Listed here are 6 crystals of space group Cmmm with their Fermi velocity and density of states at the Fermi level, calculated at the PBEsol level using FLEUR. The geometry of each crystal comes from a prior relaxation with PBE. The mean atomic mass is fixed by the formula of each crystal and is therefore not a calculated result.

```
crystal	mean atomic mass (u)	mean Fermi velocity (×10⁵ m/s)	DOS at the Fermi level (states/eV per atom)
TaMo	138.45	6.6	0.705
TaW	182.39	6.4	0.767
NbVSi2	50.00	4.9	0.655
TiMo	71.91	4.4	1.200
ZrVSi2	49.58	3.9	0.537
HfVSi2	71.40	3.8	0.529
```

Among these crystals, the density of states at the Fermi level reaches its maximum of 1.200 states/eV per atom for TiMo and its minimum of 0.529 states/eV per atom for HfVSi2. The table shows a general trend of higher densities of states at the Fermi level in crystals with higher mean atomic masses. The tendency does not hold for TaMo and TiMo. The mean atomic mass is 138.45 u for TaMo and 71.91 u for TiMo, so it is higher for TaMo, whereas the density of states at the Fermi level of TaMo (0.705 states/eV per atom) is lower than that of TiMo (1.200 states/eV per atom). The mean density of states at the Fermi level is 0.574 states/eV per atom for the 3 crystals that contain vanadium and 0.891 states/eV per atom for the others. A similar mean atomic mass need not mean a similar density of states at the Fermi level. TiMo and HfVSi2 have mean atomic masses of 71.91 u and 71.40 u, but densities of states at the Fermi level of 1.200 states/eV per atom and 0.529 states/eV per atom.